We report the change in volume per atom and substitution energy of 17 bismuth-doped crystals, calculated at the PET-OMAD-S level with UPET.

```
crystal     crystal structure                                                             defect  change in volume (%)  substitution energy (eV)
Si3GeSn                    Cm                                         Bi-doped, cell of 30 atoms                  0.99                      0.93
Ba2TaSnO6              P4/mmm                                         Bi-doped, cell of 40 atoms                  2.70                      3.74
CuInS2                  I-42d                                         Bi-doped, cell of 32 atoms                  3.68                      2.12
ZnCdTe2                 P-4m2                                         Bi-doped, cell of 32 atoms                  3.14                      1.42
NbO                     Pm-3m                                         Bi-doped, cell of 24 atoms                  4.03                      4.27
Ba2CuHgS4              P4/mmm                                         Bi-doped, cell of 32 atoms                 −2.06                      0.84
SiGe                      R3m                                         Bi-doped, cell of 42 atoms                  1.77                      1.38
SiGe2                   I-4m2                                         Bi-doped, cell of 30 atoms                  2.60                      1.17
MoP                   WC type                                         Bi-doped, cell of 36 atoms                  2.74                      4.36
TaNb2C3                  Immm  Bi-doped, +2% biaxial strain in the (001) plane, cell of 30 atoms                  1.59                      7.15
Al2CuAgTe4                I-4                                         Bi-doped, cell of 32 atoms                  0.55                      1.46
HfTiCN                  I-4m2                                         Bi-doped, cell of 32 atoms                  3.83                      7.57
Si3Sn                  P2_1/m                                         Bi-doped, cell of 32 atoms                  0.83                      0.74
Sn2TeS                   R-3m                                         Bi-doped, cell of 28 atoms                  0.53                      0.36
IrTeSe                     R3                                         Bi-doped, cell of 24 atoms                  0.37                     −0.20
Si4Ge3C                 P-43m                                         Bi-doped, cell of 32 atoms                  3.06                      1.45
V                         bcc                                         Bi-doped, cell of 32 atoms                  2.57                      0.58
```

Where the substitution energy is higher, the change in volume per atom is usually larger too. An exception is Bi-doped TaNb2C3, whose substitution energy of 7.15 eV exceeds that of Bi-doped ZnCdTe2 (1.42 eV), yet whose change in volume per atom (1.59 %) is smaller than that of Bi-doped ZnCdTe2 (3.14 %). Among the 3 crystals that contain sulfur, the mean change in volume per atom is 0.72 %. For all others it is 2.20 %. Defect energies are for neutral defects, with atoms exchanged with the pure elements.